The density of states near the Fermi level and mean nearest-neighbour distance were calculated for 17 crystals that contain silver. The method is PBE. The program is SIESTA. The mean atomic mass is not a calculated result. It follows from the formula.

\begin{tabular}{lrrr}
\hline
crystal & DOS within 0.2 eV of the Fermi level (states/eV per atom) & mean nearest-neighbour distance (Å) & mean atomic mass (u) \\
\hline
Mg2Ag2CO (R3m) & 0.233 & 2.30 & 48.73 \\
AlAg (Pmmn) & 0.258 & 2.74 & 67.43 \\
Ag3Au (Cmmm) & 0.266 & 2.91 & 130.15 \\
Ag2Au5 (R-3m) & 0.281 & 2.94 & 171.51 \\
AgAu (WC type) & 0.282 & 2.93 & 152.42 \\
Zn3Ag5 (Pm) & 0.285 & 2.77 & 91.94 \\
Ag5PdSn2 (Pmm2) & 0.290 & 2.91 & 110.40 \\
LiAgSn (P6\_3/mmc) & 0.291 & 2.87 & 77.84 \\
Li2Ag5 (C2/m) & 0.292 & 2.75 & 79.03 \\
InAg (WC type) & 0.297 & 3.02 & 111.34 \\
Ag2AuSb (P3m1) & 0.357 & 2.94 & 133.62 \\
NiCu4Ag (Pm) & 0.400 & 2.53 & 70.12 \\
NiCu2Ag (F-43m) & 0.457 & 2.57 & 73.41 \\
Cu4AgIr (Pm) & 0.564 & 2.58 & 92.38 \\
BaInAg2 (R-3m) & 0.662 & 3.02 & 116.97 \\
AgW (CsCl type) & 1.260 & 2.79 & 145.86 \\
AgRu3 (Cmmm) & 1.496 & 2.73 & 102.77 \\
\hline
\end{tabular}

The mean nearest-neighbour distance and the mean atomic mass tend to rise together. A larger mean nearest-neighbour distance mostly goes with a higher mean atomic mass. Compare LiAgSn and AgRu3. LiAgSn has a larger mean nearest-neighbour distance, 2.87 Å against 2.73 Å. Yet its mean atomic mass is lower, 77.84 u against 102.77 u. Zn3Ag5 and AgW have nearly the same mean nearest-neighbour distance, 2.77 Å and 2.79 Å. Their mean atomic mass differs clearly: 91.94 u against 145.86 u.